Calculated band gaps for crystals that contain nitrogen

This record gives calculated band gaps for 8 crystals that contain nitrogen. The calculations were run in CP2K with optB88-vdW. All calculations used structures previously relaxed at the rVV10 level. The mean atomic mass listed was obtained from the formula of each crystal.

| crystal | mean atomic mass (u) | band gap (eV) |
|---|---|---|
| H4CN2O (P2_12_12) | 8 | 5.22 |
| H12C22SN2O2 (P-1) | 9 | 0.97 |
| H4CSN2 (P2_12_12) | 10 | 3.02 |
| AlB3N4 (C2/m) | 14 | 2.83 |
| H4SeCN2 (P2_12_12) | 15 | 2.62 |
| TeH4CN2 (P2_12_12) | 21 | 1.89 |
| GaB2SbN2 (Cm) | 40 | 0.00 |
| GaInAsN (R3m) | 68 | 0.00 |

In most cases, the crystals with the higher mean atomic mass showed the smaller band gap. AlB3N4 and H12C22SN2O2 went against this trend. AlB3N4 had the higher mean atomic mass of the two (14 u against 9 u), yet its band gap was larger: 2.83 eV against 0.97 eV. The 5 crystals that contain carbon had a mean band gap of 2.74 eV, the others one of 0.94 eV.